Point defects in crystals that contain tantalum compared by distance to the site's neighbours and substitution energy

The table below gives the calculated distance to the site's neighbours and substitution energy of 15 point defects in crystals that contain tantalum, obtained with LDA in VASP.

```
crystal    crystal structure                                                               defect  mean distance to neighbours (Å)  substitution energy (eV)
HfTa2C3                 Immm  Si-doped, −1.5% biaxial strain in the (001) plane, cell of 30 atoms                           2.3826                       4.1
Ta2O5                   Cmmm                                           Cl-doped, cell of 28 atoms                           2.4361                       3.5
TaNbVN3                 P3m1                                            C-doped, cell of 24 atoms                           2.1411                       2.4
TaNbN2                  Pmm2                                            C-doped, cell of 32 atoms                           2.2080                       2.3
HfTaC2                P4/mmm                                            P-doped, cell of 32 atoms                           2.4139                       1.3
TaMoTeSe3               P3m1                                            P-doped, cell of 24 atoms                           2.4082                       1.0
HfTaPtSe6                  –                                    As-doped, sheet, cell of 27 atoms                           2.6141                       1.0
Ta2Si                 I4/mcm                                           Ge-doped, cell of 24 atoms                           2.6173                       0.7
TiTaAl6                 Cmmm  Sn-doped, +1.5% biaxial strain in the (001) plane, cell of 32 atoms                           2.8644                       0.7
TiTaNbC3                P3m1                                            V-doped, cell of 24 atoms                           2.1413                       0.6
TiTaCo6               P4/mmm                                           Hf-doped, cell of 32 atoms                           2.5404                       0.1
TaVC2                   R-3m                                           Nb-doped, cell of 28 atoms                           2.1857                       0.1
Ta3AlC2             P6_3/mmc                                           Ga-doped, cell of 48 atoms                           2.9381                       0.0
TaNbP2                  Imm2   S-doped, +0.5% biaxial strain in the (010) plane, cell of 36 atoms                           2.5058                      -0.5
TaNb2CN2                  C2   O-doped, +2.4% biaxial strain in the (100) plane, cell of 24 atoms                           2.2663                      -4.2
```

At the top end, Ga-doped Ta3AlC2 reaches a distance to the site's neighbours of 2.9381 Å, and at the bottom end C-doped TaNbVN3 has 2.1411 Å. The values give no clear sign that distance to the site's neighbours and substitution energy are connected in this set. Of the crystals listed, 3 contain nitrogen. Their mean distance to the site's neighbours is 2.2051 Å, compared with 2.5040 Å for the rest. All defects are neutral, with energies given for atoms exchanged with the pure elements.